## Calculated band gaps of crystals of space group Cm

The table lists the band gaps of 10 crystals of space group Cm, calculated with PBE+D3 in CP2K. The crystal structures come from an earlier relaxation with PBEsol. The mean atomic mass is not a calculated result but follows from the formula.

\begin{tabular}{lrr}
\hline
crystal & band gap (eV) & mean atomic mass (u) \\
\hline
Ga3AlN4 & 2.4 & 36.5 \\
Ge7C & 0.0 & 65.1 \\
InCuAg & 0.0 & 95.4 \\
AlGaSe3 & 0.7 & 66.7 \\
Zn3CdO4 & 0.4 & 46.6 \\
Si5Ge2C3 & 0.0 & 32.2 \\
GaIn3As2P2 & 0.2 & 78.2 \\
BaSrCd4Si4 & 0.0 & 78.7 \\
Zn4CdTe5 & 1.1 & 101.2 \\
AlIn5P6 & 1.0 & 65.6 \\
\hline
\end{tabular}

The mean atomic mass hardly differs between Ge7C (65.1 u) and AlIn5P6 (65.6 u), while the band gap does (0.0 eV against 1.0 eV). The band gap does not follow the mean atomic mass in any clear way here. For the 3 crystals that contain aluminium, the mean band gap is 1.4 eV. For the rest it is 0.2 eV. Measured band gaps are usually larger than those from PBE+D3.